## Crystals that contain zirconium: mean nearest-neighbour distance, formation energy and density

The table below lists mean nearest-neighbour distance, formation energy and density for 9 crystals that contain zirconium. All values were calculated with SCAN in VASP.

```json
[
  {"crystal": "ZrSiGeO6 (P2)", "mean nearest-neighbour distance (Å)": 1.695, "formation energy (eV/atom)": -2.74, "density (g/cm³)": 2.91},
  {"crystal": "ZrCdS3 (R-3c)", "mean nearest-neighbour distance (Å)": 2.501, "formation energy (eV/atom)": -1.28, "density (g/cm³)": 4.43},
  {"crystal": "Sr2ZrTiO6 (P4mm)", "mean nearest-neighbour distance (Å)": 2.122, "formation energy (eV/atom)": -3.57, "density (g/cm³)": 5.18},
  {"crystal": "Zr3C2 (R3m)", "mean nearest-neighbour distance (Å)": 2.274, "formation energy (eV/atom)": -0.86, "density (g/cm³)": 6.28},
  {"crystal": "Ba2ZrSnO6 (Fm-3m)", "mean nearest-neighbour distance (Å)": 2.247, "formation energy (eV/atom)": -3.14, "density (g/cm³)": 6.69},
  {"crystal": "ZrHfTiGeO8 (I-4)", "mean nearest-neighbour distance (Å)": 1.871, "formation energy (eV/atom)": -3.25, "density (g/cm³)": 6.83},
  {"crystal": "CaZrPb2O6 (P4mm)", "mean nearest-neighbour distance (Å)": 2.149, "formation energy (eV/atom)": -2.28, "density (g/cm³)": 7.16},
  {"crystal": "ZrTiPb2O6 (P4mm)", "mean nearest-neighbour distance (Å)": 2.066, "formation energy (eV/atom)": -2.65, "density (g/cm³)": 7.93},
  {"crystal": "Zr2HfTiN2 (Amm2)", "mean nearest-neighbour distance (Å)": 2.178, "formation energy (eV/atom)": -1.41, "density (g/cm³)": 8.13}
]
```

Zr3C2 has the highest formation energy in the table, at -0.86 eV/atom. Sr2ZrTiO6 has the lowest, at -3.57 eV/atom. Sorting by formation energy roughly sorts by mean nearest-neighbour distance too. A higher formation energy mostly means a larger mean nearest-neighbour distance. ZrSiGeO6 and Sr2ZrTiO6 go against this. ZrSiGeO6 has the higher formation energy (-2.74 eV/atom against -3.57 eV/atom), yet its mean nearest-neighbour distance is smaller: 1.695 Å against 2.122 Å. CaZrPb2O6 and Ba2ZrSnO6 are another exception. CaZrPb2O6 has the higher formation energy (-2.28 eV/atom against -3.14 eV/atom), but its mean nearest-neighbour distance is smaller (2.149 Å against 2.247 Å). Grouped by whether they contain oxygen: mean formation energy is -2.94 eV/atom for the 6 that do and -1.18 eV/atom for those that do not.